In the following table, 11 crystals that contain indium are compared by their elastic constant C33, Poisson's ratio, longitudinal speed of sound and elastic constant C44. These values come from calculations with CHGNet 0.3.0 in the chgnet package.

| crystal | structure | C33 (GPa) | Poisson's ratio | longitudinal speed of sound (km/s) | C44 (GPa) |
|---|---|---|---|---|---|
| InNi2PO6 | R3 | 253.7 | 0.367 | 6.4 | 43.1 |
| InP | wurtzite | 57.0 | 0.367 | 3.5 | 13.3 |
| InAlSb2 | P3m1 | 43.3 | 0.460 | 2.6 | 1.6 |
| LiInTe2 | I-42d | 35.0 | 0.472 | 2.7 | 2.4 |
| In2O3 | R-3c | 141.8 | 0.344 | 5.0 | 33.5 |
| MnIn2F4 | I4/mmm | 88.1 | 0.385 | 3.2 | 3.8 |
| AlIn3N4 | R3m | 217.6 | 0.411 | 4.9 | 11.3 |
| GaInN2 | P3m1 | 215.0 | 0.355 | 5.3 | 35.0 |
| InNi2AsO6 | R3 | 185.8 | 0.335 | 5.6 | 48.0 |
| InN | wurtzite | 142.7 | 0.357 | 4.5 | 22.6 |
| GaInAs2 | P3m1 | 57.9 | 0.472 | 3.0 | 2.8 |

There is a general tendency for the elastic constant C33 and the longitudinal speed of sound to rise together, so a higher elastic constant C33 usually comes with a higher longitudinal speed of sound. An exception is AlIn3N4: its elastic constant C33 is higher than that of InNi2AsO6 (217.6 GPa against 185.8 GPa), yet its longitudinal speed of sound is lower (4.9 km/s against 5.6 km/s).

For the crystals that contain oxygen, 3 in total, the mean elastic constant C33 is 193.8 GPa. For the rest it is 107.1 GPa. The highest elastic constant C33 is found for InNi2PO6 and the lowest for LiInTe2, with values of 253.7 GPa and 35.0 GPa.